### Crystals of space group Cm compared by band gaps

For 7 crystals of space group Cm we tabulate the band gaps. These are computed results, obtained with PBE using SIESTA 5.4.2. We take the structures as relaxed with PBEsol, a separate method from the one behind the tabulated values. We include the mean atomic mass for comparison, but it is derived from the formula rather than from the calculations.

```
crystal,band gap (eV),mean atomic mass (u)
Si7Ge,0.40,33.7
Sc2FeSbO6,0.65,36.4
Si7Sn,0.17,39.4
Zn4CdO5,0.53,45.4
Si7Pb,0.00,50.5
Zr4HfV2N7,0.00,53.1
HfTa2Nb3C6,0.00,74.3
```

Down the group, the band gap falls steadily: Si7Ge 0.40 eV, Si7Sn 0.17 eV, Si7Pb 0.00 eV. There is a tendency, rather than a strict rule, for a higher mean atomic mass to accompany a smaller band gap. The trend does not hold for Sc2FeSbO6 and Si7Ge. Although the mean atomic mass of Sc2FeSbO6 is higher (36.4 u against 33.7 u), its band gap of 0.65 eV is larger than the 0.40 eV of Si7Ge.